For this screening we calculated the basal-plane Drude plasma energy, density of states near the Fermi level and basal-plane product of resistivity and mean free path of 10 crystals of space group P-6m2 using PBEsol as implemented in VASP, and the results are collected in the table.

```
crystal,basal-plane Drude plasma energy (eV),DOS within 0.2 eV of the Fermi level (states/eV per atom),basal-plane product of resistivity and mean free path (×10⁻¹⁶ Ω m²)
SrTaSe2,3.451,0.6,16.368
SrAlSi,4.362,0.4,16.278
TiV2CN2,3.905,0.7,8.749
Co3Ag,5.947,1.0,6.926
Co2NiCu,6.399,0.9,6.249
FeCo2Ni,5.653,1.2,6.103
Ru5Mo,7.498,0.9,5.398
CuRh3,6.665,1.4,5.099
RhRu3,8.024,0.8,4.870
CuPt3,8.103,1.1,4.809
```

The highest density of states near the Fermi level belongs to CuRh3 and the lowest density of states near the Fermi level to SrAlSi, with 1.4 states/eV per atom and 0.4 states/eV per atom respectively. As a rule, though not without exceptions, a crystal with a larger basal-plane product of resistivity and mean free path in this table has a lower density of states near the Fermi level. Compare Co3Ag with RhRu3: the basal-plane product of resistivity and mean free path is larger for Co3Ag (6.926 ×10⁻¹⁶ Ω m² against 4.870 ×10⁻¹⁶ Ω m²), while the density of states near the Fermi level is higher (1.0 states/eV per atom against 0.8 states/eV per atom). The 3 crystals that contain copper have a mean density of states near the Fermi level of 1.1 states/eV per atom, compared with 0.8 states/eV per atom for the rest.